Outward shift of the neighbours and defect formation energy of point defects in crystals that contain tungsten

This table holds calculated values of the outward shift of the neighbours and defect formation energy for 12 point defects in crystals that contain tungsten. The calculations were done in VASP at the PBE level.

| crystal | crystal structure | defect | mean outward shift of neighbours (Å) | defect formation energy (eV) |
|---|---|---|---|---|
| WO3 | P4/nmm | W vacancy, cell of 31 atoms | 0.06 | 18.3 |
| ReWO6 | P4/mmm | Re vacancy, cell of 31 atoms | 0.06 | 12.5 |
| GaCuW2O8 | P2 | Cu-on-W antisite (6-fold site), cell of 24 atoms | 0.10 | 8.0 |
| Hf3WO8 | Amm2 | O vacancy (site 4 of 6), cell of 23 atoms | -0.07 | 4.5 |
| ZrW2 | cubic Laves | W vacancy, cell of 23 atoms | -0.07 | 4.1 |
| Rb2WCl6 | Fm-3m | Cl vacancy, cell of 35 atoms | 0.28 | 3.0 |
| TiAl6W | P4/mmm | Ti vacancy, cell of 31 atoms | -0.02 | 2.7 |
| TaWAs4 | Cm | As-on-W antisite, cell of 36 atoms | 0.09 | 1.7 |
| TaWMoP3 | P3m1 | W-on-Ta antisite, cell of 24 atoms | -0.03 | 1.0 |
| TaWB2 | R-3m | B vacancy, cell of 27 atoms | 0.05 | 0.3 |
| NbW2CN2 | P3m1 | C-on-N antisite (next to 3 Nb and 3 W), cell of 24 atoms | -0.01 | 0.2 |
| NbW2 | I4/mmm | W-on-Nb antisite, cell of 27 atoms | -0.02 | -0.1 |

The outward shift of the neighbours does not follow the defect formation energy in any clear way across this table. We treat the defects as neutral, and we take the pure elements as the reservoir for atoms that are added or removed.